For 20 crystals of space group R-3m, the densities of states near the Fermi level were calculated with PBEsol in Quantum ESPRESSO 7.5. The results follow. Prior to the calculations, each structure was relaxed using PBE. The mean atomic mass is not a computed result. It follows from the chemical formula.

```
crystal     DOS within 0.2 eV of the Fermi level (states/eV per atom)  mean atomic mass (u)
ZrVC2                                                           0.454                 41.55
Nb5CN4                                                          0.484                 53.26
ZrTa4C5                                                         0.281                 87.51
NiPd                                                            1.679                 82.56
ZrTiN2                                                          0.404                 41.78
FePd                                                            0.928                 81.13
Li4In2SnPb                                                      0.342                 72.91
ZrHf4C5                                                         0.145                 86.52
CoPd                                                            1.171                 82.68
RuMoN2                                                          0.707                 56.26
Zr2FeCo3                                                        1.091                 69.18
Li2ScVRh4                                                       0.603                 65.18
ZrHfC2                                                          0.150                 73.43
LiAg                                                            0.329                 57.41
Li2ScNbRh4                                                      0.496                 70.42
ZrNb4C2N3                                                       0.421                 52.89
AgPt                                                            0.419                151.48
Li2ScTaRh4                                                      0.461                 81.43
NbGeO4                                                          0.266                 38.26
TiTa                                                            1.547                114.41
```

The mean atomic mass and the density of states near the Fermi level show no evident connection here. At the two ends of the range in density of states near the Fermi level stand NiPd, with 1.679 states/eV per atom, and ZrHf4C5, with 0.145 states/eV per atom.